Crystals of space group R-3m: calculated elastic constant C13, minimum optical phonon frequency, formation energy and volume per atom

The following table summarizes calculated elastic constant C13, minimum optical phonon frequency, formation energy and volume per atom for 11 crystals of space group R-3m. The calculations employed PET-OMat-S as implemented in UPET.

```
crystal	C13 (GPa)	min. optical phonon at Γ (cm⁻¹)	formation energy (eV/atom)	volume per atom (Å³)
Fe4Rh	51	79	0.1029	11.7
Hf2V4C5	178	90	-0.5690	11.6
W2SiC	222	89	0.1038	13.1
ZrGeN2	71	-162	-0.5937	13.2
VAlC2	144	105	-0.0241	9.3
Ag3Au3Sn2	58	20	-0.0489	19.9
FeCoSi4	77	100	-0.3471	13.0
CuPTe2	53	-44	0.1457	22.0
Hf2Ti4C5	132	91	-0.7035	12.7
VSnN2	44	-313	-0.1474	12.3
In2FeCu4W	92	69	0.3623	14.8
```

The elastic constant C13 generally follows the minimum optical phonon frequency, being higher in crystals whose minimum optical phonon frequency is higher. One departure from the trend concerns Fe4Rh and ZrGeN2: the minimum optical phonon frequency of Fe4Rh is higher (79 cm⁻¹ versus -162 cm⁻¹), yet its elastic constant C13 (51 GPa) is lower than that of ZrGeN2 (71 GPa). The elastic constant C13 ranges from 44 GPa for VSnN2 to 222 GPa for W2SiC. Separating the 4 crystals that contain carbon from the rest gives mean elastic constant C13 values of 169 GPa and 64 GPa, respectively.

The phonon frequencies are tabulated with imaginary values reported as negative numbers. Any such value signals that the structure is not stable in this configuration.